Table of calculated maximum gap near the Fermi level and change in volume per atom for point defects in crystals that contain germanium

The table below lists the maximum gap near the Fermi level and change in volume per atom of 10 point defects in crystals that contain germanium, calculated at the PBEsol level with GPAW.

| crystal | crystal structure | defect | max. gap near the Fermi level (eV) | change in volume (%) |
|---|---|---|---|---|
| SiGe3 | R3m | Al-doped, cell of 28 atoms | 0.210 | 0.8 |
| GePbTeS | R3m | Bi-doped, cell of 28 atoms | 0.296 | -0.3 |
| SiGe | Imm2 | Sn-doped, cell of 32 atoms | 0.298 | 1.5 |
| SiGe2 | Imm2 | P-doped, cell of 30 atoms | 0.372 | -0.2 |
| Si5Ge | I-4m2 | Al-doped, cell of 30 atoms | 0.402 | 0.9 |
| TiGe3O8 | C2/m | 4.17% N | 0.805 | 0.6 |
| Na2Ge3P3 | C2/m | Te-doped, cell of 48 atoms | 0.956 | 1.2 |
| SiGe3O8 | Cmmm | Sb-doped, cell of 24 atoms | 1.238 | 5.5 |
| SiGe3C4 | P-43m | In-doped, cell of 32 atoms | 1.461 | 2.9 |
| Si3Ge3N8 | P-6 | 12.5% O | 2.157 | 3.5 |

In general, a larger maximum gap near the Fermi level goes along with a larger change in volume per atom in this set. This trend does not hold for every pair, however. Of TiGe3O8 with 4.17% N and Sn-doped SiGe, TiGe3O8 with 4.17% N has the larger maximum gap near the Fermi level (0.805 eV against 0.298 eV), yet its change in volume per atom (0.6 %) is smaller than that of Sn-doped SiGe (1.5 %). Another case of this kind is P-doped SiGe2, whose maximum gap near the Fermi level of 0.372 eV exceeds the 0.210 eV of Al-doped SiGe3, yet whose change in volume per atom of -0.2 % is smaller than the corresponding 0.8 %. The largest change in volume per atom in the table is found for Sb-doped SiGe3O8, at 5.5 %, and the smallest for Bi-doped GePbTeS, at -0.3 %. For the 7 crystals that contain silicon, the mean change in volume per atom amounts to 2.1 %, whereas the other crystals have a mean of 0.5 %.